Results for crystals of space group R-3m that contain tellurium: lattice parameter a and minimum direct gap

The following table gives the lattice parameter a and minimum direct gap for 7 crystals of space group R-3m that contain tellurium. The values are results of rev-vdW-DF2 calculations run in Quantum ESPRESSO.

```json
[
  {"crystal": "Bi2Te2S", "a (Å)": 4.2767, "minimum direct gap (eV)": 0.192},
  {"crystal": "MgTe", "a (Å)": 4.6451, "minimum direct gap (eV)": 2.042},
  {"crystal": "As2Te2Se", "a (Å)": 3.9914, "minimum direct gap (eV)": 0.315},
  {"crystal": "PbBi2Te4", "a (Å)": 4.4705, "minimum direct gap (eV)": 0.441},
  {"crystal": "ZnTe", "a (Å)": 4.2969, "minimum direct gap (eV)": 0.756},
  {"crystal": "BeTe", "a (Å)": 3.9507, "minimum direct gap (eV)": 2.771},
  {"crystal": "AlSiTe", "a (Å)": 4.0084, "minimum direct gap (eV)": 1.179}
]
```

For the crystals considered here, the minimum direct gap and the lattice parameter a vary largely independently of each other. The lattice parameter a ranges from 3.9507 Å for BeTe to 4.6451 Å for MgTe.